My calculations with PW91 in GPAW gave the work function and density of states near the Fermi level of the 10 films with (010) faces shown in the table. All structures were taken from an earlier relaxation with PBE.

| crystal | crystal structure | film | work function (eV) | DOS within 0.2 eV of the Fermi level (states/eV per atom) |
|---|---|---|---|---|
| Ba2InBi(010) | Amm2 | 5.3 Å | 2.4 | 1.54 |
| ZrHfCo4Si4(010) | C2/m | 5.6 Å | 4.5 | 1.06 |
| TiSi2(010) | Fddd | 4.1 Å | 4.5 | 0.76 |
| HfTiSi4(010) | Amm2 | 7.2 Å | 4.5 | 0.70 |
| Ta2AsP(010) | Imm2 | 6.8 Å | 4.8 | 0.51 |
| Ta3CN2(010) | Amm2 | 9.2 Å | 4.5 | 0.49 |
| TiIrO4(010) | Cmmm | 13.0 Å | 6.1 | 0.49 |
| CoCuSi2(010) | Pmn2_1 | 10.4 Å | 4.6 | 0.43 |
| Si3Ge4SnPbC(010) | Cm | 5.8 Å | 4.5 | 0.42 |
| BaPb(010) | Cmcm | 6.5 Å | 2.0 | 0.28 |

I also checked whether the density of states near the Fermi level depends on the work function, but the values in the table show no clear link. At the top of the range for density of states near the Fermi level is Ba2InBi(010) with 1.54 states/eV per atom, and at the bottom is BaPb(010) with 0.28 states/eV per atom.